Each row holds one of 17 point defects in crystals that contain zinc, with its maximum shift of a host atom and defect formation energy as calculated by LDA in VASP.

```
crystal      crystal structure                                                                       defect  max. shift of a host atom (Å)  defect formation energy (eV)
Zr2Zn                   I4/mmm                                                 Zr vacancy, cell of 26 atoms                          0.829                         1.878
MgZnO2                    P3m1                                   Mg vacancy (site 3 of 4), cell of 47 atoms                          0.300                         9.200
MgZnCd4Se6                  Pm                                             H interstitial, cell of 25 atoms                          0.484                         1.760
ZnCd5O6                  P-3m1                                    O vacancy (site 3 of 3), cell of 35 atoms                          0.133                         3.573
ZnIn2S4                 spinel                                                 In vacancy, cell of 27 atoms                          0.256                         5.122
MgZnCdHgTe4                I-4                                          Zn-on-Mg antisite, cell of 32 atoms                          0.123                         0.912
MgZn4CdO6                   R3                                            Cu interstitial, cell of 25 atoms                          1.690                         3.500
ScZnGaO4                   R3m                          O vacancy (next to 3 Sc and 1 Zn), cell of 27 atoms                          0.428                         5.833
MgZn3O4                   P3m1                                             O interstitial, cell of 33 atoms                          0.849                         1.388
Ti4ZnSnN2                P-6m2                                          Zn-on-Sn antisite, cell of 32 atoms                          0.029                        -0.450
ZnCd3S4                   P3m1  Zn interstitial, −2.4% biaxial strain in the (0001) plane, cell of 33 atoms                          0.234                         2.348
LiZnSb                  P6_3mc                                            Zn interstitial, cell of 25 atoms                          2.161                         1.751
MgZnF4                    Cmmm                                                 Mg vacancy, cell of 23 atoms                          0.159                        12.372
ZnAl2O4                 spinel                                          Al-on-Zn antisite, cell of 28 atoms                          0.118                        -0.241
Mg3Zn2O5                  C2/m                          O vacancy (next to 5 Mg and 1 Zn), cell of 29 atoms                          0.472                         6.651
Zn2Cd2SeS3                Pmm2                          S vacancy (next to 2 Cd and 2 Zn), cell of 31 atoms                          0.641                         3.186
Zn5CdTe3S3                P3m1                             Te-on-S antisite (site 3 of 3), cell of 36 atoms                          0.229                         0.763
```

Knowing the defect formation energy of a crystal here tells little about its maximum shift of a host atom. The maximum shift of a host atom ranges from 0.029 Å for the Zn-on-Sn antisite in Ti4ZnSnN2 to 2.161 Å for the Zn interstitial in LiZnSb. With defect formation energies of 1.760 eV and 1.751 eV, the H interstitial in MgZnCd4Se6 and the Zn interstitial in LiZnSb are almost alike in this respect. Their maximum shifts of a host atom, 0.484 Å and 2.161 Å, are not.

The defects are neutral, and their energies refer to atoms exchanged with the pure elements.